The rows hold 11 point defects in crystals that contain sodium. Their density of states near the Fermi level and change in volume per atom are calculated values, obtained with PBEsol in the unnamed plane-wave code.

| crystal | crystal structure | defect | DOS within 0.4 eV of the Fermi level (states/eV per atom) | change in volume (%) |
|---|---|---|---|---|
| Na2TiCuS4 | P-6m2 | 25% Cl | 0.371 | 1.892 |
| NaFe4Sb12 | Im-3 | Cu-doped, cell of 34 atoms | 0.652 | 0.400 |
| NaNiO2 | C2/m | 12.5% N | 0.359 | -1.149 |
| Na3Sn | I4/mmm | In-doped, cell of 32 atoms | 0.399 | 0.577 |
| NaPt3B | P6/mmm | Pd-doped, cell of 30 atoms | 0.286 | -0.022 |
| NaIn2TlC2 | P-6m2 | Zn-doped, cell of 24 atoms | 0.278 | -1.069 |
| NaAg2 | P6/mmm | Cd-doped, cell of 27 atoms | 0.266 | 0.754 |
| NaSn2 | C2/m | In-doped, cell of 24 atoms | 0.212 | -0.591 |
| Ba2NaTa3O9 | P-3m1 | S-doped, cell of 30 atoms | 0.205 | 2.865 |
| Th3Na | Cu3Au type | Y-doped, cell of 32 atoms | 1.473 | 0.226 |
| NaTiO2 | R3m | Pb-doped, cell of 28 atoms | 0.435 | 8.344 |

Across these rows, density of states near the Fermi level and change in volume per atom vary without a clear pattern.